This entry holds the density, formation energy and mean nearest-neighbour distance of 12 crystals that contain tellurium, as calculated with PET-MAD-S 1.6 in UPET. The mean atomic mass is not a calculated result. It follows directly from the formula.

| crystal | mean atomic mass (u) | density (g/cm³) | formation energy (eV/atom) | mean nearest-neighbour distance (Å) |
|---|---|---|---|---|
| Li2AlInTe4 (I-4) | 83.26 | 4.38 | -0.8379 | 2.6840 |
| Zn4CdTe2S3 (R3m) | 72.53 | 4.98 | -0.7579 | 2.4092 |
| Cd3Te2Se (Imm2) | 111.90 | 5.63 | -0.6351 | 2.7244 |
| MgZn5Hg2Te8 (P3m1) | 110.82 | 5.97 | -0.5366 | 2.6867 |
| Zn3Hg3TeSe5 (P31m) | 110.03 | 6.76 | -0.5049 | 2.5323 |
| CdTe (P6_3/mmc) | 120.00 | 5.90 | -0.4495 | 2.8392 |
| Zn2Cd2SnTe5 (Cm) | 111.23 | 5.47 | -0.4363 | 2.7331 |
| HgPbTe2 (R-3m) | 165.75 | 8.68 | -0.2770 | 3.1353 |
| GeSn4Te4Se (R3m) | 113.68 | 6.09 | -0.2441 | 2.9813 |
| SbAsTe2Se (Imm2) | 106.17 | 6.25 | 0.0492 | 2.8772 |
| TeSe (Imma) | 103.29 | 6.22 | 0.1358 | 2.8793 |
| BePbTeC (I2_12_12_1) | 88.96 | 6.12 | 0.5577 | 2.1278 |

The formation energy is highest for BePbTeC, with 0.5577 eV/atom, and lowest for Li2AlInTe4, with -0.8379 eV/atom. On the whole, the density rises with the formation energy: where the formation energy is higher, the density is mostly higher too.

The tendency does not hold for GeSn4Te4Se and Zn3Hg3TeSe5. Although GeSn4Te4Se has the higher formation energy, -0.2441 eV/atom compared with -0.5049 eV/atom, its density of 6.09 g/cm³ is lower than the 6.76 g/cm³ of Zn3Hg3TeSe5. The mean formation energy is -0.5697 eV/atom for the 4 crystals that contain cadmium and -0.2072 eV/atom for the rest.